This table gathers calculated values of density of states near the Fermi level, Fermi velocity and volume per atom for 8 crystals of three elements. The calculations used r2SCAN+SOC and were run in the unnamed plane-wave code.

| crystal | structure | DOS within 0.2 eV of the Fermi level (states/eV per atom) | mean Fermi velocity (×10⁵ m/s) | volume per atom (Å³) |
|---|---|---|---|---|
| MoSiC2 | R3m | 0.359 | 3.17 | 11.605 |
| WSiC2 | R3m | 0.375 | 3.42 | 11.606 |
| LuPd2Sn | Heusler | 0.411 | 6.04 | 18.476 |
| NbSiC2 | R3m | 0.444 | 3.36 | 12.301 |
| ScPd2Sn | Heusler | 0.448 | 5.22 | 17.467 |
| Al2SbAs | P4/mmm | 0.481 | 6.13 | 21.015 |
| VSiC2 | R3m | 0.488 | 2.66 | 10.914 |
| TiPd2Sn | Heusler | 0.580 | 3.68 | 16.517 |

As a general tendency, the volume per atom is larger in crystals whose Fermi velocity is higher. For WSiC2 and NbSiC2 the pattern is reversed: WSiC2 leads in Fermi velocity (3.42 ×10⁵ m/s against 3.36 ×10⁵ m/s), yet its volume per atom is smaller (11.606 Å³ against 12.301 Å³). The 4 crystals that contain carbon have a mean volume per atom of 11.607 Å³, compared with 18.369 Å³ for the rest. Among these crystals, Al2SbAs has the largest volume per atom (21.015 Å³) and VSiC2 the smallest (10.914 Å³).